The table lists 9 films with (110) faces together with their band gap, electron affinity and ionisation energy, calculated with SCAN in GPAW 26.7.0. The geometries on which these values rest were obtained by relaxation with r2SCAN.

```json
[
  {"crystal": "Li2S(110)", "crystal structure": "antifluorite", "film": "22.1 Å", "band gap (eV)": 3.98, "electron affinity (eV)": 1.730, "ionisation energy (eV)": 5.7},
  {"crystal": "BeS(110)", "crystal structure": "zinc blende", "film": "10.3 Å", "band gap (eV)": 3.44, "electron affinity (eV)": 3.357, "ionisation energy (eV)": 6.8},
  {"crystal": "GeSnSe2(110)", "crystal structure": "Cmc2_1", "film": "12.5 Å", "band gap (eV)": 1.24, "electron affinity (eV)": 3.663, "ionisation energy (eV)": 4.9},
  {"crystal": "SnPbTe2(110)", "crystal structure": "P4/mmm", "film": "9.6 Å", "band gap (eV)": 0.36, "electron affinity (eV)": 3.841, "ionisation energy (eV)": 4.2},
  {"crystal": "Al2SbAs(110)", "crystal structure": "–", "film": "9 Å, As at the surface", "band gap (eV)": 1.12, "electron affinity (eV)": 4.093, "ionisation energy (eV)": 5.2},
  {"crystal": "AlSb(110)", "crystal structure": "–", "film": "9 Å, Sb at the surface", "band gap (eV)": 0.98, "electron affinity (eV)": 4.122, "ionisation energy (eV)": 5.1},
  {"crystal": "GaSb(110)", "crystal structure": "zinc blende", "film": "11.0 Å", "band gap (eV)": 0.50, "electron affinity (eV)": 4.145, "ionisation energy (eV)": 4.6},
  {"crystal": "Al2SbP(110)", "crystal structure": "–", "film": "9 Å, P at the surface", "band gap (eV)": 1.03, "electron affinity (eV)": 4.236, "ionisation energy (eV)": 5.3},
  {"crystal": "AlAs(110)", "crystal structure": "zinc blende", "film": "6.0 Å", "band gap (eV)": 0.57, "electron affinity (eV)": 5.019, "ionisation energy (eV)": 5.6}
]
```

Of all crystals listed, Li2S(110) has the largest band gap (3.98 eV) and SnPbTe2(110) the smallest (0.36 eV). A higher ionisation energy goes, as a rule, with a larger band gap. A counterexample is provided by AlAs(110) and GeSnSe2(110). The ionisation energy is 5.6 eV for AlAs(110) and 4.9 eV for GeSnSe2(110), so that of AlAs(110) is higher. The band gap is 0.57 eV for AlAs(110) and 1.24 eV for GeSnSe2(110), so that of AlAs(110) is smaller. The ionisation energy hardly distinguishes Li2S(110) from AlAs(110) (5.7 eV against 5.6 eV). The band gap, however, is 3.98 eV for Li2S(110) and 0.57 eV for AlAs(110).